Calculated energy above the bulk, mean nearest-neighbour distance, band gap and layer spacing of sheets that contain selenium

Listed below are the energy above the bulk, mean nearest-neighbour distance, band gap and layer spacing of 9 sheets that contain selenium. All values were obtained from calculations with PBE+D3 in SIESTA 5.4.2.

<table>
<tr><th>crystal</th><th>form</th><th>energy above the bulk (J/m²)</th><th>mean nearest-neighbour distance (Å)</th><th>band gap (eV)</th><th>layer spacing (Å)</th></tr>
<tr><td>Ga2In2Se3S</td><td>2 layers</td><td>0.31</td><td>2.5570</td><td>1.1</td><td>8.2078</td></tr>
<tr><td>GaSe</td><td>4 layers</td><td>0.34</td><td>2.4809</td><td>1.0</td><td>8.0305</td></tr>
<tr><td>Sb4SeS5</td><td>3 layers</td><td>0.35</td><td>2.7496</td><td>0.2</td><td>9.2780</td></tr>
<tr><td>Sn4Se3S5</td><td>2 layers</td><td>0.38</td><td>2.6557</td><td>0.9</td><td>5.9674</td></tr>
<tr><td>BiSb3Te3Se3</td><td>2 layers</td><td>0.39</td><td>2.9179</td><td>0.4</td><td>9.9859</td></tr>
<tr><td>Bi2Sb2Te3Se3</td><td>2 layers</td><td>0.43</td><td>2.9420</td><td>0.4</td><td>9.8693</td></tr>
<tr><td>BiSbTe2Se</td><td>2 layers</td><td>0.50</td><td>3.0196</td><td>0.4</td><td>9.9042</td></tr>
<tr><td>Sb2TeSeS</td><td>2 layers</td><td>0.52</td><td>2.9000</td><td>0.3</td><td>9.5849</td></tr>
<tr><td>LiSbSe2</td><td>2 layers</td><td>0.60</td><td>2.7212</td><td>0.0</td><td>11.8301</td></tr>
</table>

- As a rule, the crystals with the larger band gap are those with the lower energy above the bulk.
- An exception is found in Bi2Sb2Te3Se3 and Sb4SeS5: Bi2Sb2Te3Se3 has the larger band gap of the two (0.4 eV against 0.2 eV), yet its energy above the bulk is higher than that of Sb4SeS5 (0.43 J/m² against 0.35 J/m²).
- Ga2In2Se3S is found to have the largest band gap in the table (1.1 eV), while LiSbSe2 has the smallest (0.0 eV).
- A mean band gap of 0.3 eV is found for the 6 crystals that contain antimony, compared with 1.0 eV for the rest.